For 8 crystals that contain sodium, the band gaps were calculated with r2SCAN in VASP. The results are given in the following table. The geometries were taken from an earlier relaxation with PBEsol. The mean atomic mass is included for reference. It is determined by the formula, not by the calculations.

```
crystal    structure  mean atomic mass (u)  band gap (eV)
NaAgHgO2        I4mm                 72.69            0.0
NaSbO3        P4/mbm                 38.55            1.2
NaVS2            R3m                 34.51            0.0
Na5Br2Cl3       C2/m                 38.11            5.4
NaLaSn2O6       Amm2                 49.53            2.4
NaO2            Pnnm                 18.33            0.0
NaGeNO        Pca2_1                 31.41            3.5
NaHg            Cmcm                111.79            0.0
```

No clear relation between band gap and mean atomic mass is apparent in this table.